For 13 crystals that contain lead, we collect here the minimum direct gap and effective electron mass as obtained from LAK calculations carried out in VASP. Structural relaxation had been carried out beforehand with PBEsol, and these structures were used without change. Unlike the other columns, the mean atomic mass is fixed by the formula and needs no calculation.

```
crystal,mean atomic mass (u),minimum direct gap (eV),electron mass (mₑ)
SnPb4TeSe4 (R3m),139.1,0.70,0.16
CaPb3Se2S2 (P4/mmm),110.5,0.82,0.20
Ba3Pb2O7 (I4/mmm),78.2,1.21,0.34
Rb2PbO3 (Cmcm),71.0,1.84,0.47
HfTi2Pb3O9 (P4mm),69.3,2.50,0.88
Ti2SnPb3O9 (P4mm),65.3,2.66,0.87
HfTiSnPbO6 (F-43m),64.8,2.73,0.87
HfSnPb2O6 (Amm2),80.8,3.05,0.34
HfPbO3 (cubic perovskite),86.7,3.14,0.30
TiSnPb2O6 (Fm-3m),67.7,3.35,0.31
ScTaPb2O6 (Pmm2),73.6,3.42,0.34
Y2SnPbO6 (R-3),60.0,3.75,1.21
BaZr2PbO6 (Pmm2),62.3,4.29,0.71
```

- On the whole, the effective electron mass is smaller where the mean atomic mass is higher, although the trend is not strict.
- Among the departures from this tendency is HfTi2Pb3O9. Its mean atomic mass of 69.3 u exceeds the 62.3 u of BaZr2PbO6, whereas its effective electron mass (0.88 mₑ) is larger than the 0.71 mₑ found for BaZr2PbO6.
- Ba3Pb2O7 and TiSnPb2O6 form one more exception. The mean atomic mass is higher for Ba3Pb2O7 (78.2 u) than for TiSnPb2O6 (67.7 u), whereas the effective electron mass of Ba3Pb2O7 is larger, with 0.34 mₑ against 0.31 mₑ for TiSnPb2O6.
- The effective electron mass ranges from 0.16 mₑ for SnPb4TeSe4 to 1.21 mₑ for Y2SnPbO6.